Computed values for films that contain cobalt: surface energy, net spin moment per atom and density of states near the Fermi level

For 17 films that contain cobalt we have calculated the surface energy, net spin moment per atom and density of states near the Fermi level with PBE, using VASP, and the results are collected in the following table.

```
crystal        crystal structure    film  surface energy (J/m²)  net moment per atom (μB)  DOS within 0.2 eV of the Fermi level (states/eV per atom)
Co2RhRu(110)              P4/mmm   5.6 Å                  2.591                      0.91                                                      2.115
Co3Ir2(001)                 Immm  12.9 Å                  2.699                      1.13                                                      1.465
Co2Pt3Rh(101)             P4/mmm   5.3 Å                  1.843                      0.92                                                      1.449
CoNiPt(11-20)               P3m1   4.0 Å                  2.008                      1.05                                                      1.442
CoPd3(111)            Cu3Au type   6.7 Å                  1.363                      0.77                                                      1.440
TaCo2(10-10)            P6_3/mmc  12.4 Å                  2.733                      0.15                                                      1.425
Co4NiRh2(100)               Imm2   6.5 Å                  2.194                      1.26                                                      1.301
CoNiCu(11-20)               P3m1   6.3 Å                  2.032                      0.81                                                      1.151
Fe3CoNi2(010)               C2/m   5.4 Å                  2.342                      1.93                                                      1.125
MnCoPd2(110)                Pmmm   4.4 Å                  1.441                      1.68                                                      1.031
Fe2CoNi(100)               I-4m2   3.5 Å                  2.243                      2.11                                                      1.026
CoNi3B2(110)                Fmm2   5.4 Å                  2.402                      0.15                                                      0.950
FeCo2Se4(001)               C2/m  10.7 Å                  0.928                      0.12                                                      0.893
CoCu2(001)                I4/mmm  16.9 Å                  1.487                      0.55                                                      0.874
MnCoGe(11-20)           P6_3/mmc   6.1 Å                  1.625                      1.26                                                      0.870
Al2CoNi(001)                Cmcm   8.2 Å                  1.702                      0.00                                                      0.579
MnAlCoCu(110)               P4mm   8.3 Å                  1.587                      1.13                                                      0.577
```

The largest net spin moment per atom in the table belongs to Fe2CoNi(100) (2.11 μB), the smallest to Al2CoNi(001) (0.00 μB). For the crystals at hand, the surface energy does not follow the net spin moment per atom in any recognisable way. Averaged over the 3 crystals that contain iron, the net spin moment per atom comes to 1.39 μB, compared with 0.84 μB for the rest. Co2RhRu(110) and Co2Pt3Rh(101) have nearly the same net spin moment per atom, 0.91 μB and 0.92 μB, but clearly different surface energy: 2.591 J/m² for Co2RhRu(110) and 1.843 J/m² for Co2Pt3Rh(101).